# Point defects in crystals that contain tungsten and their calculated outward shift of the neighbours and maximum gap near the Fermi level

The entries in the table are the outward shift of the neighbours and maximum gap near the Fermi level of 13 point defects in crystals that contain tungsten, computed with rev-vdW-DF2 in VASP.

```
crystal     crystal structure                                             defect  mean outward shift of neighbours (Å)  max. gap near the Fermi level (eV)
W3MoSe8                  Pmm2   W-on-Se antisite (site 2 of 4), cell of 24 atoms                                 -0.15                                 0.5
W2Te3Se                  P3m1                       Se vacancy, cell of 23 atoms                                 -0.10                                 0.4
W2SeS3                   P3m1                 S-on-Se antisite, cell of 24 atoms                                 -0.02                                 0.9
WMo3Se8                  Pmm2         Se vacancy (site 2 of 4), cell of 23 atoms                                 -0.05                                 0.3
WMoSe3S                  P3m1         Se vacancy (site 2 of 3), cell of 23 atoms                                 -0.08                                 0.6
WTe2                 P6_3/mmc                       Te vacancy, cell of 23 atoms                                 -0.19                                 0.2
WMoTe4                  P-6m2                 Mo-on-W antisite, cell of 24 atoms                                  0.00                                 0.7
WMo3Te8                  Imm2         Te vacancy (site 4 of 4), cell of 23 atoms                                 -0.11                                 0.2
WSe2                 P6_3/mmc                 W-on-Se antisite, cell of 24 atoms                                 -0.11                                 0.6
WMoTeS3                  P3m1                 S-on-Te antisite, cell of 24 atoms                                 -0.04                                 0.6
W2Mo2TeSe7                 Pm  Mo-on-Se antisite (site 2 of 7), cell of 24 atoms                                 -0.05                                 0.2
WMoTe3Se                 P3m1         Te vacancy (site 3 of 3), cell of 23 atoms                                 -0.20                                 0.3
WMoTe2SeS                  Cm   Se-on-S antisite (site 1 of 2), cell of 24 atoms                                  0.03                                 0.7
```

Crystals with a larger outward shift of the neighbours tend to have a larger maximum gap near the Fermi level as well, although the trend is not without exceptions. The Mo-on-Se antisite in W2Mo2TeSe7 and the W-on-Se antisite in W3MoSe8 show that the rule can fail. The outward shift of the neighbours is larger for the Mo-on-Se antisite in W2Mo2TeSe7 (-0.05 Å) than for the W-on-Se antisite in W3MoSe8 (-0.15 Å), whereas the maximum gap near the Fermi level is smaller for the Mo-on-Se antisite in W2Mo2TeSe7 (0.2 eV) than for the W-on-Se antisite in W3MoSe8 (0.5 eV). The 4 crystals that contain sulfur have a mean outward shift of the neighbours of -0.03 Å, compared with -0.11 Å for the rest. Of the crystals listed, the Se-on-S antisite in WMoTe2SeS has the largest outward shift of the neighbours, 0.03 Å, and the Te vacancy in WMoTe3Se the smallest, -0.20 Å.